### Table of ionisation energy, band gap and electron affinity for films with (110) faces

For 15 films with (110) faces, we calculated the ionisation energy, band gap and electron affinity with PBEsol, using GPAW. The results are collected in the table below. The crystal structures had been relaxed with PBE before these calculations.

```
crystal       crystal structure                    film  ionisation energy (eV)  band gap (eV)  electron affinity (eV)
Li2BrCl(110)             P4/mmm                  10.7 Å                    6.75           5.38                   1.377
BaO(110)              rock salt                   6.0 Å                    2.55           0.90                   1.652
BaTe(110)             rock salt                  17.5 Å                    3.98           1.25                   2.723
SiSn(110)           zinc blende         6.4 Å, H-capped                    4.72           1.34                   3.382
SiC(110)            zinc blende        15.4 Å, H-capped                    5.04           1.57                   3.472
ZnTe(110)           zinc blende                   6.5 Å                    5.30           1.74                   3.558
ZnBeO2(110)               I-42d                   4.6 Å                    6.28           2.66                   3.623
GaSb(110)           zinc blende                   8.8 Å                    4.47           0.58                   3.889
InSb(110)                     –  9 Å, Sb at the surface                    4.63           0.69                   3.940
AgInTe2(110)              I-42d                   4.6 Å                    5.47           1.50                   3.962
MgSe(110)             rock salt                   9.7 Å                    4.91           0.59                   4.324
GaN(110)            zinc blende                   8.0 Å                    5.81           1.44                   4.366
CaV2O6(110)                C2/m                  13.8 Å                    7.26           2.37                   4.889
BP(110)             zinc blende                  11.3 Å                    5.56           0.15                   5.406
GeO2(110)                rutile                   6.3 Å                    7.98           1.61                   6.367
```

At the top end of the band gap values sits Li2BrCl(110) with 5.38 eV. At the bottom end is BP(110) with 0.15 eV. As a rule, though not a strict one, the ionisation energy increases along with the band gap. Compare BaTe(110) and BP(110). BaTe(110) has the larger band gap, 1.25 eV against 0.15 eV, yet the ionisation energy of BaTe(110), at 3.98 eV, is lower than the 5.56 eV of BP(110). A second exception is ZnTe(110), which has a larger band gap than GaN(110) (1.74 eV against 1.44 eV), yet its ionisation energy is lower than that of GaN(110) (5.30 eV against 5.81 eV).